Listed below are the work function and density of states near the Fermi level of 6 films with (11-20) faces, as calculated with PBE in CP2K 2026.2. All structures were first relaxed with PBEsol, and these relaxed structures were used here.

| crystal | crystal structure | film | work function (eV) | DOS within 0.2 eV of the Fermi level (states/eV per atom) |
|---|---|---|---|---|
| NiRu2(11-20) | P-3m1 | 6.6 Å | 4.4 | 1.41 |
| TiW2(11-20) | CdI2 type | 8.9 Å | 4.6 | 1.06 |
| CoPdO2(11-20) | R-3m | 4.2 Å | 4.5 | 0.84 |
| ZrHfN2(11-20) | P-6m2 | 4.7 Å | 3.7 | 0.64 |
| TiCrSb2(11-20) | P-3m1 | 6.1 Å | 4.2 | 0.61 |
| SrSi2(11-20) | R-3m | 7.8 Å | 3.0 | 0.46 |

- Of all entries, NiRu2(11-20) has the highest density of states near the Fermi level (1.41 states/eV per atom) and SrSi2(11-20) the lowest (0.46 states/eV per atom).
- As a tendency, density of states near the Fermi level and work function rise together. Entries with a higher density of states near the Fermi level generally show a larger work function.
- For NiRu2(11-20) and TiW2(11-20) the tendency is reversed: density of states near the Fermi level 1.41 states/eV per atom against 1.06 states/eV per atom, work function 4.4 eV against 4.6 eV, so NiRu2(11-20) has the higher density of states near the Fermi level but the smaller work function.